The following table contains calculated values of mean nearest-neighbour distance and density for 10 crystals that contain zirconium. The calculations were carried out in the unnamed code with PBEsol. Unlike the other values, the mean atomic mass is not a calculated result. It is taken from the formula.

| crystal | structure | mean nearest-neighbour distance (Å) | density (g/cm³) | mean atomic mass (u) |
|---|---|---|---|---|
| Zr3Ni3Sb4 | I-43d | 2.5903 | 8.5 | 93.7 |
| Zr2Si4Ge5C | P3m1 | 2.3095 | 4.8 | 55.8 |
| Zr4Nb2SiCN4 | Cm | 2.1945 | 6.6 | 53.9 |
| ZrHf2O6 | P-3m1 | 2.1827 | 9.4 | 60.5 |
| ZrHfTa4Nb6N12 | Cm | 2.1819 | 11.2 | 71.6 |
| ZrSiO4 | P4/mmm | 2.0614 | 5.4 | 30.6 |
| ZrHf2TiO8 | Pmm2 | 2.0213 | 8.1 | 52.0 |
| SrZrAl2O6 | I-42m | 1.9761 | 5.4 | 32.9 |
| ZrSiO4 | C2/m | 1.7526 | 4.2 | 30.6 |
| ZrSi4GeO12 | C222 | 1.6435 | 2.7 | 26.0 |

The smallest mean nearest-neighbour distance in this set, 1.6435 Å, belongs to ZrSi4GeO12, and the largest mean nearest-neighbour distance, 2.5903 Å, belongs to Zr3Ni3Sb4. It can be seen that mean nearest-neighbour distance and mean atomic mass mostly rise together: the crystals with a larger mean nearest-neighbour distance usually have a higher mean atomic mass. Not all crystals follow the trend, as Zr2Si4Ge5C and ZrHfTa4Nb6N12 show. The mean nearest-neighbour distance is larger for Zr2Si4Ge5C (2.3095 Å versus 2.1819 Å), but the mean atomic mass of Zr2Si4Ge5C, 55.8 u, is lower than that of ZrHfTa4Nb6N12, 71.6 u.